Density and band gap of crystals of space group P6_3mc

This table holds the density and band gap that I calculated for 13 crystals of space group P6_3mc. The calculations were done with PBE+D3(BJ) in the unnamed plane-wave code.

| crystal | density (g/cm³) | band gap (eV) |
|---|---|---|
| SnSeS | 5.6 | 0.0 |
| NbSeS | 5.6 | 0.0 |
| ZrSeS | 4.9 | 0.0 |
| HfSeS | 7.0 | 0.0 |
| MoN | 9.2 | 0.0 |
| TiTeS | 5.1 | 0.0 |
| MoPBr | 6.3 | 0.0 |
| NbBiC2 | 7.3 | 0.3 |
| MoSeS | 6.2 | 0.7 |
| TaBiC2 | 9.2 | 0.7 |
| SnS2 | 4.5 | 1.1 |
| Hg3AsSe3SI | 7.1 | 1.2 |
| PbI2 | 6.1 | 2.2 |

Within this set, the band gap does not follow the density in any recognizable manner. The 8 crystals that contain sulfur have a mean density of 5.8 g/cm³. The others have a mean of 7.6 g/cm³.